**Results for crystals that contain boron: minimum direct gaps**

Below are the calculated minimum direct gaps of 11 crystals that contain boron. The calculations used AM05 as implemented in SIESTA. The calculations start from structures that had previously been relaxed with PBEsol. The mean atomic mass in the table comes from the formula of each crystal rather than from the calculations. Not every crystal in this set has necessarily been made, and some exist only on paper. Calculations of this kind cannot settle whether they can be.

```
crystal              mean atomic mass (u)  minimum direct gap (eV)
Na2BH4ClO4 (P4/nmm)                    13                    4.844
Al2BN3 (P3m1)                          18                    4.627
Ba2CaB2O6 (C2/m)                       39                    4.229
AlGaB2N4 (P3m1)                        22                    3.956
BP (wurtzite)                          21                    2.684
B3Sb2P (P3m1)                          51                    1.140
B3AsN2 (I-4m2)                         23                    0.950
Al2BP3 (I-4m2)                         26                    0.937
GaIn2BAs4 (I-4)                        76                    0.636
In2BP3 (I-4m2)                         56                    0.353
Al2BSb2As (I-4m2)                      64                    0.169
```

Among these crystals, Na2BH4ClO4 has the largest minimum direct gap, 4.844 eV, and Al2BSb2As has the smallest, 0.169 eV. There is a general tendency for a larger minimum direct gap to go with a lower mean atomic mass. A departure from this pattern is seen for Ba2CaB2O6 and BP. Their minimum direct gaps are 4.229 eV and 2.684 eV, so Ba2CaB2O6 has the larger minimum direct gap, but the mean atomic masses are 39 u and 21 u, so the mean atomic mass of Ba2CaB2O6 is higher. The comparison of B3Sb2P with Al2BP3 also runs against the tendency. The minimum direct gap of B3Sb2P is larger (1.140 eV versus 0.937 eV), but its mean atomic mass is higher (51 u versus 26 u). The mean minimum direct gap is 0.585 eV for the 3 crystals that contain arsenic and 2.846 eV for all other entries.